Here we turn to 12 crystals that contain copper, whose density of states near the Fermi level, mean nearest-neighbour distance, density and Fermi velocity were calculated with PBEsol. All calculations were made in Quantum ESPRESSO, and the table below sets out the results.

| crystal | DOS within 0.2 eV of the Fermi level (states/eV per atom) | mean nearest-neighbour distance (Å) | density (g/cm³) | mean Fermi velocity (×10⁵ m/s) |
|---|---|---|---|---|
| TiCu (WC type) | 1.07 | 2.6461 | 6.755 | 2.932 |
| ScCu2 (I4/mmm) | 0.38 | 2.6364 | 6.582 | 5.024 |
| CuAgRu (I4mm) | 0.89 | 2.6101 | 10.948 | 3.940 |
| Cu2Pt (Immm) | 0.42 | 2.5836 | 14.102 | 6.443 |
| Cu3Ir (I4/mmm) | 0.81 | 2.5683 | 13.125 | 2.360 |
| Cu3Ru (P-6m2) | 0.78 | 2.5358 | 10.062 | 4.423 |
| Cu3Pt (R-3m) | 0.34 | 2.5298 | 12.840 | 8.496 |
| LiCu2Ge (Heusler) | 0.23 | 2.5093 | 7.053 | 10.818 |
| NiCu2Ag (R-3m) | 0.53 | 2.5039 | 9.734 | 5.462 |
| NiCu2Ir (P4mm) | 1.05 | 2.5025 | 13.227 | 2.776 |
| NiCu3 (I4/mmm) | 0.45 | 2.4868 | 9.427 | 5.599 |
| GaCuSO (P3m1) | 0.31 | 2.0999 | 5.083 | 3.609 |

The highest density of states near the Fermi level in the table belongs to TiCu (1.07 states/eV per atom), the lowest to LiCu2Ge (0.23 states/eV per atom). Crystals with a higher Fermi velocity tend to have a lower density of states near the Fermi level, though the rule is not without exceptions. Compare NiCu2Ag with GaCuSO. The Fermi velocity is 5.462 ×10⁵ m/s for NiCu2Ag and 3.609 ×10⁵ m/s for GaCuSO, so that of NiCu2Ag is higher. Even so, the density of states near the Fermi level of NiCu2Ag, 0.53 states/eV per atom, is higher than that of GaCuSO, 0.31 states/eV per atom.